### Computed ionisation energy, surface energy, minimum direct gap and electron affinity of selected films with (100) faces that contain phosphorus

Calculated values of ionisation energy, surface energy, minimum direct gap and electron affinity for 12 films with (100) faces that contain phosphorus follow. Method: r2SCAN. Program: unnamed code.

<table>
<tr><th>crystal</th><th>crystal structure</th><th>film</th><th>ionisation energy (eV)</th><th>surface energy (J/m²)</th><th>minimum direct gap (eV)</th><th>electron affinity (eV)</th></tr>
<tr><td>Ga3As2P(100)</td><td>Imm2</td><td>3.9 Å</td><td>5.581</td><td>0.608</td><td>2.158</td><td>3.59</td></tr>
<tr><td>ZnP2(100)</td><td>Pna2_1</td><td>18.4 Å</td><td>5.186</td><td>0.614</td><td>1.835</td><td>3.56</td></tr>
<tr><td>In5Sb2P3(100)</td><td>Imm2</td><td>4.3 Å</td><td>5.373</td><td>0.455</td><td>1.798</td><td>3.58</td></tr>
<tr><td>Al5As2P3(100)</td><td>Imm2</td><td>7.9 Å</td><td>5.874</td><td>0.949</td><td>1.764</td><td>4.17</td></tr>
<tr><td>Ca4P2O(100)</td><td>I4/mmm</td><td>4.5 Å</td><td>3.156</td><td>0.784</td><td>1.380</td><td>1.78</td></tr>
<tr><td>Cd2SiSnP4(100)</td><td>I-4</td><td>5.8 Å</td><td>4.954</td><td>0.792</td><td>1.289</td><td>3.81</td></tr>
<tr><td>BaCdPF(100)</td><td>P4/nmm</td><td>6.6 Å</td><td>3.766</td><td>0.764</td><td>1.126</td><td>2.71</td></tr>
<tr><td>AlGa4As3P2(100)</td><td>I-4m2</td><td>5.9 Å</td><td>5.450</td><td>0.862</td><td>0.955</td><td>4.89</td></tr>
<tr><td>BaZn2P2(100)</td><td>I4/mmm</td><td>7.9 Å</td><td>3.925</td><td>0.849</td><td>0.630</td><td>3.30</td></tr>
<tr><td>Sr2ZnAsP(100)</td><td>Cmc2_1</td><td>6.3 Å</td><td>3.650</td><td>0.971</td><td>0.581</td><td>3.07</td></tr>
<tr><td>ThAgPO(100)</td><td>P4/nmm</td><td>4.0 Å</td><td>4.062</td><td>1.173</td><td>0.481</td><td>3.59</td></tr>
<tr><td>La5As4P(100)</td><td>Immm</td><td>8.6 Å</td><td>3.519</td><td>1.173</td><td>0.449</td><td>3.07</td></tr>
</table>

La5As4P(100) sits at the bottom in minimum direct gap with 0.449 eV. Ga3As2P(100) sits at the top with 2.158 eV. Where the minimum direct gap is larger, the surface energy is usually lower.

One case against the trend: for Al5As2P3(100) the minimum direct gap is 1.764 eV and the surface energy is 0.949 J/m², for BaCdPF(100) the minimum direct gap is 1.126 eV and the surface energy is 0.764 J/m². The larger minimum direct gap here comes with the higher surface energy. Similar minimum direct gap, different surface energy: In5Sb2P3(100) with 1.798 eV and 0.455 J/m², Al5As2P3(100) with 1.764 eV and 0.949 J/m².